# Calculated formation energy, density of states near the Fermi level and net spin moment per atom of crystals of two elements

For 6 crystals of two elements, the formation energy, density of states near the Fermi level and net spin moment per atom were calculated in CP2K with LDA, and the table collects the results.

```
crystal           formation energy (eV/atom)  DOS within 0.2 eV of the Fermi level (states/eV per atom)  net moment per atom (μB)
MnAs (P6_3/mmc)                         0.10                                                       0.81                       1.7
AlCo (R-3m)                            −0.25                                                       0.91                       0.3
CoSi (CsCl type)                       −0.44                                                       0.89                       0.2
MnAs (rock salt)                       −0.06                                                       0.56                       1.8
MnTe (NiAs type)                       −0.03                                                       0.26                       0.0
MnB (Pnma)                             −0.57                                                       0.49                       0.9
```

At the top of the range in formation energy stood MnAs (P6_3/mmc) with 0.10 eV/atom, and at the bottom MnB with −0.57 eV/atom. Across the table, the net spin moment per atom gave no clear indication of the formation energy.